Listed below are 7 crystals of space group P-3m1 that contain tellurium together with their maximum zone-centre phonon frequency without LO shift, bulk modulus and shear modulus. These quantities were computed with rVV10, and the calculations were run in the unnamed plane-wave code.

```
crystal      max. phonon at Γ, no LO shift (cm⁻¹)  bulk modulus (GPa)  shear modulus (GPa)
Y2Ge2Te5                                    181.3                  34                 19.3
TaWTe4                                      221.9                  39                 23.9
Sc2Ge2Te5                                   227.2                  36                 20.8
In2Ge2Te5                                   173.4                  34                 15.1
ReTeSe                                      231.7                  39                 11.7
NbTeSe                                      277.1                  39                 22.0
In2GeBi2Te7                                 141.3                  34                 13.8
```

The table shows a tendency for the bulk modulus to increase along with the maximum zone-centre phonon frequency without LO shift, such that crystals with a higher maximum zone-centre phonon frequency without LO shift mostly have a higher bulk modulus. One deviation concerns Sc2Ge2Te5 and TaWTe4. The maximum zone-centre phonon frequency without LO shift is higher for Sc2Ge2Te5, at 227.2 cm⁻¹ against 221.9 cm⁻¹, but the bulk modulus of Sc2Ge2Te5, 36 GPa, is lower than that of TaWTe4, 39 GPa. The highest maximum zone-centre phonon frequency without LO shift in the table belongs to NbTeSe, with 277.1 cm⁻¹. The lowest maximum zone-centre phonon frequency without LO shift is that of In2GeBi2Te7, with 141.3 cm⁻¹. Taken as a group, the 4 crystals that contain germanium reach a mean maximum zone-centre phonon frequency without LO shift of 180.8 cm⁻¹. The mean for the rest of the table is 243.6 cm⁻¹.